# Computed band gaps for a set of crystals of space group Cmc2_1

We report the band gaps of 7 crystals of space group Cmc2_1, calculated at the r2SCAN+SOC level with the unnamed code. The geometries used here were obtained from earlier relaxations with r2SCAN. The mean atomic mass listed in the table is obtained from the composition alone and not from the calculations.

| crystal | mean atomic mass (u) | band gap (eV) |
|---|---|---|
| Mg2PN3 | 20.3 | 4.3 |
| Mg2AsN3 | 27.6 | 3.3 |
| Mg2SbN3 | 35.4 | 2.0 |
| MgZn2O3 | 33.8 | 1.9 |
| MgZn2Te3 | 89.6 | 1.9 |
| TaNbN2 | 75.5 | 0.0 |
| CuPtAsS2 | 79.5 | 0.0 |

The series Mg2PN3 4.3 eV, Mg2AsN3 3.3 eV, Mg2SbN3 2.0 eV differs only in one element, taken from successive rows of the same group, and shows a steady decrease in the band gap. A higher mean atomic mass is, for the most part, accompanied by a smaller band gap. MgZn2Te3 and TaNbN2 run counter to this tendency. The mean atomic mass of MgZn2Te3 (89.6 u) exceeds that of TaNbN2 (75.5 u), whereas the band gap of MgZn2Te3 (1.9 eV) is larger than that of TaNbN2 (0.0 eV).